For 10 point defects in crystals that contain phosphorus we calculated distance to the site's neighbours, substitution energy and change in volume per atom with r2SCAN, using VASP, and collected the results in the table.

```
crystal,crystal structure,defect,mean distance to neighbours (Å),substitution energy (eV),change in volume (%)
Ru4AsP,P4mm,"Zn-doped, cell of 24 atoms",2.62,1.202,-0.540
CaLiP,P-62m,"Zn-doped, cell of 27 atoms",2.99,2.031,-0.219
NbP,I4_1md,"Ti-doped, cell of 36 atoms",2.52,-0.089,-0.147
GaAlP2,R3m,"As-doped, cell of 28 atoms",2.42,0.302,0.861
HfPN3,Amm2,"Si-doped, cell of 30 atoms",1.77,-0.251,0.986
In3As2P,Pmm2,"Ge-doped, cell of 24 atoms",2.61,1.445,0.992
Ga6As5P,P3m1,"In-doped, cell of 36 atoms",2.57,0.152,1.210
Al3As2P,Imm2,"Cd-doped, cell of 30 atoms",2.58,1.867,1.357
Ga2InAs2P,P3m1,"Pb-doped, cell of 24 atoms",2.69,1.642,2.100
AlGeP,P3m1,"Sn-doped, cell of 24 atoms",2.56,0.602,2.115
```

For the distance to the site's neighbours, the two ends of the table are Si-doped HfPN3 at 1.77 Å and Zn-doped CaLiP at 2.99 Å. In most pairs, the crystal with the higher substitution energy also has the larger distance to the site's neighbours. Compare Cd-doped Al3As2P with Zn-doped Ru4AsP. With 1.867 eV, Cd-doped Al3As2P has a higher substitution energy than Zn-doped Ru4AsP (1.202 eV), and still its distance to the site's neighbours of 2.58 Å is smaller than that of Zn-doped Ru4AsP, which is 2.62 Å.

Here the defects carry no charge, and their energies refer to exchange of atoms with the pure elements.